The table below lists the distance to the site's neighbours and substitution energy of 8 tantalum-doped crystals, calculated with PET-OMAD-S in UPET.

| crystal | crystal structure | defect | mean distance to neighbours (Å) | substitution energy (eV) |
|---|---|---|---|---|
| ZrCu4Ag | F-43m | Ta-doped, cell of 24 atoms | 2.849 | 1.45 |
| Ti2Al9W | P4/mmm | Ta-doped, cell of 24 atoms | 2.805 | 0.89 |
| HfTi3Be4Si4 | P2/m | Ta-doped, cell of 24 atoms | 2.670 | 0.53 |
| Zr3NbC2N2 | R-3m | Ta-doped, cell of 32 atoms | 2.237 | -0.20 |
| YNbN2 | P6_3/mmc | Ta-doped, cell of 32 atoms | 2.217 | -0.08 |
| NbSF2 | P4/mmm | Ta-doped, cell of 32 atoms | 2.005 | -0.10 |
| IrWO5 | Amm2 | Ta-doped, cell of 28 atoms | 1.977 | -2.44 |
| ReMoO6 | P4mm | Ta-doped, cell of 32 atoms | 1.952 | -2.23 |

A positive relation between substitution energy and distance to the site's neighbours is apparent. Crystals whose substitution energy is higher generally have a larger distance to the site's neighbours, though not in every case. One departure from the trend concerns Ta-doped YNbN2 and Ta-doped Zr3NbC2N2. With -0.08 eV against -0.20 eV, Ta-doped YNbN2 has the higher substitution energy, but its distance to the site's neighbours (2.217 Å) is smaller than that of Ta-doped Zr3NbC2N2 (2.237 Å). The defects are neutral, and their energies refer to atoms exchanged with the pure elements.